### A table of minimum direct gap and density for crystals of space group P-42m

Consider the 6 crystals of space group P-42m in the table below, whose minimum direct gap and density have been obtained from PBEsol calculations run in CP2K 2026.2. The mean atomic mass is fixed by the formula, so it is not among the calculated results.

```
crystal	minimum direct gap (eV)	mean atomic mass (u)	density (g/cm³)
Al2GaInSb4	0.3	90.69	4.834
GeSnC6	0.8	32.93	5.741
Al2GaInP4	1.5	45.30	3.451
Al2GaInN4	1.8	36.82	5.085
YAlGa2N4	2.1	38.92	5.048
BaLi2I4	3.5	94.12	3.508
```

The density is highest for GeSnC6, at 5.741 g/cm³, and lowest for Al2GaInP4, at 3.451 g/cm³. Broadly speaking, the crystals with a higher density are those with a lower mean atomic mass, though the link is a tendency rather than a rule.

A case that runs against it is Al2GaInSb4, whose density of 4.834 g/cm³ exceeds the 3.451 g/cm³ of Al2GaInP4, while its mean atomic mass of 90.69 u is higher than the value for Al2GaInP4, 45.30 u. The crystals Al2GaInP4 and BaLi2I4 have nearly the same density, 3.451 g/cm³ and 3.508 g/cm³, yet their mean atomic mass differs clearly: 45.30 u against 94.12 u.